### Electron affinity, mean nearest-neighbour distance and minimum direct gap across a set of films with (100) faces

We start from 13 films with (100) faces. For each of them the table gives the electron affinity, mean nearest-neighbour distance and minimum direct gap, calculated at the PBEsol level with the unnamed plane-wave code.

```
crystal             crystal structure                     film  electron affinity (eV)  mean nearest-neighbour distance (Å)  minimum direct gap (eV)
KAuS(100)                        Cmcm                   12.5 Å                     2.6                                 2.59                    1.942
Ba2SrS3(100)                        –  11 Å, Ba at the surface                     2.1                                 2.98                    1.671
Ba2ZrO4(100)                   I4/mmm                    8.3 Å                     1.0                                 2.21                    2.922
AlAgHg2S4(100)                  I-42m                   11.5 Å                     5.0                                 2.32                    1.322
InTlS2(100)                    I4/mcm                   11.6 Å                     4.8                                 2.68                    0.949
ZrSe2(100)                     P2_1/c                   19.2 Å                     5.3                                 2.61                    0.238
In2CuAgTe2Se2(100)                 C2                   15.2 Å                     4.3                                 2.52                    0.777
Mg2ZnCd2S5(100)                  Imm2                    8.0 Å                     3.9                                 2.39                    2.242
Mg2ZnCdSe4(100)                 I-42m                   14.8 Å                     5.3                                 2.46                    0.605
TeO2(100)                    P4_12_12                   12.1 Å                     2.9                                 1.89                    2.882
Bi2SeO2(100)                   I4/mmm                    3.9 Å                     3.5                                 2.27                    1.524
CuSbS2(100)                      Pnma                   12.0 Å                     4.8                                 2.33                    0.417
Al2CuAsSe2(100)                 I-4m2                    3.9 Å                     4.0                                 2.38                    0.899
```

In most cases, the crystal with the larger electron affinity has the smaller minimum direct gap. The tendency does not hold for AlAgHg2S4(100) and In2CuAgTe2Se2(100). The electron affinity of AlAgHg2S4(100) is larger, 5.0 eV against 4.3 eV, but its minimum direct gap, 1.322 eV, is larger than that of In2CuAgTe2Se2(100), 0.777 eV. Mg2ZnCd2S5(100) and Ba2SrS3(100) likewise do not follow the pattern, because Mg2ZnCd2S5(100) combines the larger electron affinity (3.9 eV versus 2.1 eV) with a minimum direct gap that is larger (2.242 eV versus 1.671 eV).